### Estimated Vickers hardnesses for a set of crystals that contain tin

I run PBEsol calculations in VASP for 12 crystals that contain tin, and the table shows the resulting estimated Vickers hardnesses. The mean atomic mass is taken from the formula, not from the calculations.

<table>
<tr><th>crystal</th><th>structure</th><th>mean atomic mass (u)</th><th>estimated Vickers hardness (GPa)</th></tr>
<tr><td>Si7Sn</td><td>Pmm2</td><td>39</td><td>8.1</td></tr>
<tr><td>Si5Sn</td><td>P2_1/m</td><td>43</td><td>7.8</td></tr>
<tr><td>Ge5SnC6</td><td>P31m</td><td>46</td><td>21.0</td></tr>
<tr><td>Si4GeSn</td><td>Imm2</td><td>51</td><td>7.5</td></tr>
<tr><td>Si7GeSn2</td><td>Imm2</td><td>51</td><td>6.9</td></tr>
<tr><td>Si3Sn</td><td>R3m</td><td>51</td><td>6.7</td></tr>
<tr><td>SiSn3C4</td><td>P-43m</td><td>54</td><td>15.4</td></tr>
<tr><td>Si5GeSn2</td><td>Cmm2</td><td>56</td><td>6.8</td></tr>
<tr><td>SiSn</td><td>P6_3mc</td><td>73</td><td>5.8</td></tr>
<tr><td>GeSn</td><td>P3m1</td><td>96</td><td>3.7</td></tr>
<tr><td>SiSn3</td><td>P-4m2</td><td>96</td><td>4.1</td></tr>
<tr><td>SiSn5</td><td>P-3m1</td><td>104</td><td>3.5</td></tr>
</table>

On the whole, the mean atomic mass falls as the estimated Vickers hardness rises: where the estimated Vickers hardness is higher, the mean atomic mass tends to be lower. Ge5SnC6 and Si7Sn go against this: Ge5SnC6 has the higher estimated Vickers hardness (21.0 GPa against 8.1 GPa), yet its mean atomic mass is higher, 46 u against 39 u. Ge5SnC6 has the highest estimated Vickers hardness in the table, 21.0 GPa, and SiSn5 the lowest, 3.5 GPa.